### Calculated minimum direct gap and ionisation energy for films with (11-20) faces

Here you find calculated minimum direct gap and ionisation energy for 14 films with (11-20) faces. The method is PBE, and the program is GPAW. We did not relax the structures with the same method. The relaxation was done before, with PBEsol.

```json
[
  {"crystal": "LiNbO3(11-20)", "crystal structure": "R3c", "film": "10.3 Å", "minimum direct gap (eV)": 3.0, "ionisation energy (eV)": 6.93},
  {"crystal": "Si3Ge(11-20)", "crystal structure": "P3m1", "film": "5.8 Å, H-capped", "minimum direct gap (eV)": 2.7, "ionisation energy (eV)": 5.08},
  {"crystal": "ZnHgS2(11-20)", "crystal structure": "P3m1", "film": "3.9 Å", "minimum direct gap (eV)": 2.4, "ionisation energy (eV)": 6.03},
  {"crystal": "Mg4TeSeS2(11-20)", "crystal structure": "P3m1", "film": "10.5 Å", "minimum direct gap (eV)": 2.3, "ionisation energy (eV)": 5.65},
  {"crystal": "GaP(11-20)", "crystal structure": "wurtzite", "film": "3.8 Å", "minimum direct gap (eV)": 2.1, "ionisation energy (eV)": 5.67},
  {"crystal": "Ga2AsP(11-20)", "crystal structure": "P3m1", "film": "3.9 Å", "minimum direct gap (eV)": 1.9, "ionisation energy (eV)": 5.65},
  {"crystal": "AlGaSbP(11-20)", "crystal structure": "R3m", "film": "4.1 Å", "minimum direct gap (eV)": 1.7, "ionisation energy (eV)": 5.34},
  {"crystal": "Al2PN(11-20)", "crystal structure": "R3m", "film": "6.9 Å", "minimum direct gap (eV)": 1.4, "ionisation energy (eV)": 5.25},
  {"crystal": "Al2AsP(11-20)", "crystal structure": "R3m", "film": "9.9 Å", "minimum direct gap (eV)": 1.3, "ionisation energy (eV)": 5.48},
  {"crystal": "TiSiC2(11-20)", "crystal structure": "P3m1", "film": "9.7 Å", "minimum direct gap (eV)": 0.9, "ionisation energy (eV)": 4.23},
  {"crystal": "GaTlAsP(11-20)", "crystal structure": "P3m1", "film": "6.1 Å", "minimum direct gap (eV)": 0.9, "ionisation energy (eV)": 5.14},
  {"crystal": "Ga2AsN(11-20)", "crystal structure": "R3m", "film": "5.4 Å", "minimum direct gap (eV)": 0.6, "ionisation energy (eV)": 4.83},
  {"crystal": "GaInSbAs(11-20)", "crystal structure": "R3m", "film": "6.5 Å", "minimum direct gap (eV)": 0.5, "ionisation energy (eV)": 4.64},
  {"crystal": "Al2CO(11-20)", "crystal structure": "R3m", "film": "6.5 Å", "minimum direct gap (eV)": 0.4, "ionisation energy (eV)": 4.96}
]
```

The ionisation energy spans from 4.23 eV for TiSiC2(11-20) to 6.93 eV for LiNbO3(11-20). Crystals with a higher ionisation energy tend to have a larger minimum direct gap as well. Take Ga2AsP(11-20) and Si3Ge(11-20). The ionisation energy of Ga2AsP(11-20) is higher (5.65 eV vs. 5.08 eV), but its minimum direct gap is smaller (1.9 eV vs. 2.7 eV). This goes against the trend. Si3Ge(11-20) and GaTlAsP(11-20) have almost the same ionisation energy, 5.08 eV and 5.14 eV. Their minimum direct gap differs clearly: 2.7 eV for Si3Ge(11-20), 0.9 eV for GaTlAsP(11-20).